Point defects in crystals that contain oxygen compared by maximum gap near the Fermi level, outward shift of the neighbours and maximum shift of a host atom

Listed here are 8 point defects in crystals that contain oxygen together with their maximum gap near the Fermi level, outward shift of the neighbours and maximum shift of a host atom, each obtained from a PBE calculation in VASP 6.6.1.

```
crystal    crystal structure                                                               defect  max. gap near the Fermi level (eV)  mean outward shift of neighbours (Å)  max. shift of a host atom (Å)
TaCrO4                  Cmmm  Cr vacancy, −3% biaxial strain in the (001) plane, cell of 23 atoms                                0.31                                 0.194                          0.332
GeSnO4                Pmn2_1                                         Ge vacancy, cell of 23 atoms                                0.87                                 0.146                          0.341
AlGaCu2O4              P-3m1                                  Ga-on-Al antisite, cell of 32 atoms                                1.15                                 0.058                          0.059
TaNbO5                    Pm                                  Nb-on-Ta antisite, cell of 28 atoms                                1.78                                 0.001                          0.038
K6Si2O7               P2_1/c                            O vacancy (site 4 of 4), cell of 29 atoms                                2.13                                −0.106                          0.111
ZrHf2TiO8              I-42m                            O vacancy (3-fold site), cell of 23 atoms                                2.28                                −0.028                          0.195
Si3GeO8                 Pmmm                            O vacancy (site 3 of 4), cell of 35 atoms                                3.18                                −0.187                          0.710
TiSi2O6                 C222                           O vacancy (next to 2 Si), cell of 35 atoms                                3.57                                −0.302                          0.340
```

The largest maximum gap near the Fermi level in the set belongs to the O vacancy in TiSi2O6 (3.57 eV), and the smallest belongs to the Cr vacancy in TaCrO4 (0.31 eV). Crystals with a larger outward shift of the neighbours tend to have a smaller maximum gap near the Fermi level, though the trend is not strict. Not every pair follows it, however. For the O vacancy in ZrHf2TiO8 the outward shift of the neighbours is −0.028 Å and for the O vacancy in K6Si2O7 it is −0.106 Å, so the O vacancy in ZrHf2TiO8 has the larger outward shift of the neighbours, but its maximum gap near the Fermi level of 2.28 eV is larger than the 2.13 eV found for the O vacancy in K6Si2O7. A mean maximum gap near the Fermi level of 2.96 eV is found for the 3 crystals that contain silicon, compared with 1.28 eV for all other entries.